Crystals of three elements: volume per atom, density and bulk modulus

The table holds calculated volume per atom, density and bulk modulus for 6 crystals of three elements. The method was PBE, and the program was GPAW.

```
crystal          structure  volume per atom (Å³)  density (g/cm³)  bulk modulus (GPa)
Cd2HgTe3              P3m1                36.146              6.2               34.57
Zn3CdTe4              P3m1                30.898              5.5               41.13
Na2InTl              F-43m                26.751              5.7               20.67
Al4AsP3              Pm-3m                16.939              3.4               96.28
TaVAl6                Cmmm                15.455              5.3              126.14
CrPbO3    cubic perovskite                11.683              8.7              177.96
```

CrPbO3 has the highest density in the table, 8.7 g/cm³. The lowest density belongs to Al4AsP3, with 3.4 g/cm³. There is no clear connection between the bulk modulus and the density in these data.